# Results on minimum direct gaps for crystals that contain magnesium

The table below lists the minimum direct gaps of 7 crystals that contain magnesium, as calculated with PBEsol in VASP 6.6.1. Before the present calculations, PBE had been used to relax the crystal structures. The mean atomic mass is included for reference. It is obtained from the formula and does not depend on the calculations.

| crystal | structure | mean atomic mass (u) | minimum direct gap (eV) |
|---|---|---|---|
| MgCd3O4 | P-43m | 53.2 | 0.4 |
| Mg4Bi2O9 | P-3c1 | 43.9 | 1.2 |
| Mg2Zn5CdO8 | R3m | 38.5 | 0.3 |
| Ca2MgZn3O6 | R3 | 33.0 | 1.6 |
| MgGeN2 | P2_1/c | 31.2 | 2.2 |
| Mg2As2O7 | C2/m | 28.2 | 3.1 |
| Mg2SO4 | P2/c | 20.7 | 1.5 |

Crystals with a higher mean atomic mass tend to have a smaller minimum direct gap, although the relation is not strict. This does not hold for MgGeN2 and Mg2SO4. The mean atomic mass is 31.2 u for MgGeN2 and 20.7 u for Mg2SO4, while the minimum direct gap is 2.2 eV and 1.5 eV, so the minimum direct gap of MgGeN2 is larger. The minimum direct gap ranges from 0.3 eV for Mg2Zn5CdO8 to 3.1 eV for Mg2As2O7.